Calculated values of Young's modulus, elastic constant C33 and density across crystals of two elements

For 7 crystals of two elements, we report the Young's modulus, elastic constant C33 and density as obtained from calculations with PET-MAD-S 1.6, run in UPET.

```
crystal	structure	Young's modulus (GPa)	C33 (GPa)	density (g/cm³)
Cu3W4	P6/mmm	219.68	489.9	15.8
TaGe2	P6_222	270.34	360.8	11.3
MoN	NiAs type	341.22	520.2	9.1
NaPd2	P6_3/mmc	93.65	148.7	7.4
CdO	P4_2/mnm	33.72	160.4	6.3
GeTe	R3m	57.83	31.7	6.0
Al5Cu	P-3m1	71.26	153.7	3.6
```

Across the table, crystals with a higher elastic constant C33 tend to have a higher density as well, although the trend is not strict. Set against Cu3W4, MoN breaks the pattern: with 520.2 GPa its elastic constant C33 is higher than the 489.9 GPa of Cu3W4, but with 9.1 g/cm³ its density is lower than the 15.8 g/cm³ of Cu3W4. Among the crystals listed, the highest density belongs to Cu3W4 (15.8 g/cm³) and the lowest density to Al5Cu (3.6 g/cm³).